# Formation energy, mean nearest-neighbour distance and density of crystals of space group Pm

This table holds the calculated formation energy, mean nearest-neighbour distance and density of 16 crystals of space group Pm. The calculations were done in the unnamed code at the r2SCAN level. Unlike the other columns, the mean atomic mass is simply worked out from the formula.

```
crystal       mean atomic mass (u)  formation energy (eV/atom)  mean nearest-neighbour distance (Å)  density (g/cm³)
Si7GeC8                         23                     −0.2656                               1.8872             3.60
Al2GaIn2B3P8                    40                     −0.2288                               2.1767             3.65
Al4SnPbO8                       40                     −2.7033                               1.8202             4.70
Ga2SbP                          73                     −0.3201                               2.4365             5.01
SiGeSnN4                        39                     −0.3029                               1.8150             5.07
In3SbAs2                       103                     −0.3225                               2.6728             5.56
Si2Ge3SnPbC                     76                      0.3677                               2.2404             5.72
CoNi3Si4                        43                     −0.4722                               2.2573             6.11
GaIn2BN4                        46                     −0.1174                               1.8015             6.31
Ti4CoPt3Si8                     66                     −0.4814                               2.4167             7.28
TaNb3P3N                        71                     −0.9636                               2.4147             8.01
Ni4Ir4Si5Ge3                    85                     −0.4946                               2.3598            10.31
Cd3Ni2Pt2Sn3                   120                     −0.2594                               2.6435            10.55
Ta2NbCN2                        82                     −1.0279                               2.0886            11.73
PdPt5Si5Ge                     108                     −0.5466                               2.4396            12.15
Pt8Si5Ge3                      120                     −0.6057                               2.4297            12.76
```

On the whole, a higher mean atomic mass tends to come with a larger mean nearest-neighbour distance. This does not hold for Ta2NbCN2 and Ti4CoPt3Si8. The mean atomic mass of Ta2NbCN2 is higher (82 u against 66 u), but its mean nearest-neighbour distance of 2.0886 Å is smaller than the 2.4167 Å of Ti4CoPt3Si8.

Not all of these crystals may be possible to make, and calculations of this kind can't tell us which. Some exist only on paper.